**Crystals that contain arsenic: band gaps**

I ran HSE06 calculations in VASP for 13 crystals that contain arsenic. The table gives their band gaps. Before these calculations, the structures were relaxed with r2SCAN. The mean atomic mass is simply taken from the composition.

<table>
<tr><th>crystal</th><th>structure</th><th>mean atomic mass (u)</th><th>band gap (eV)</th></tr>
<tr><td>AlB2AsP2</td><td>I-4m2</td><td>30.9</td><td>1.35</td></tr>
<tr><td>Al2BAsP2</td><td>I-4m2</td><td>33.6</td><td>1.47</td></tr>
<tr><td>Cd2As2O7</td><td>C2/m</td><td>44.2</td><td>3.59</td></tr>
<tr><td>AlIn2AsP2</td><td>I-4m2</td><td>65.6</td><td>1.69</td></tr>
<tr><td>Ga5As4P</td><td>Imm2</td><td>67.9</td><td>1.63</td></tr>
<tr><td>Zn2SiSnAs4</td><td>I-4</td><td>72.2</td><td>1.37</td></tr>
<tr><td>GaAs</td><td>NiAs type</td><td>72.3</td><td>0.00</td></tr>
<tr><td>Al2In4SbAs3P2</td><td>P1</td><td>76.8</td><td>1.06</td></tr>
<tr><td>NbAs2</td><td>C2/m</td><td>80.9</td><td>0.00</td></tr>
<tr><td>In3As2P</td><td>I-4m2</td><td>87.5</td><td>0.70</td></tr>
<tr><td>Ga4In2Sb3As3</td><td>P3m1</td><td>91.5</td><td>0.16</td></tr>
<tr><td>Zn2SnPbSb2As2</td><td>Fmm2</td><td>106.3</td><td>0.00</td></tr>
<tr><td>In2SbAs</td><td>P-6m2</td><td>106.6</td><td>0.00</td></tr>
</table>

Mean atomic mass and band gap mostly move in opposite directions. Where the mean atomic mass is higher, the band gap is usually smaller. Compare AlIn2AsP2 with AlB2AsP2. AlIn2AsP2 has the higher mean atomic mass of the two, 65.6 u against 30.9 u. Its band gap is still larger, 1.69 eV against 1.35 eV. The 4 crystals that contain antimony have a mean band gap of 0.30 eV. The others average 1.31 eV.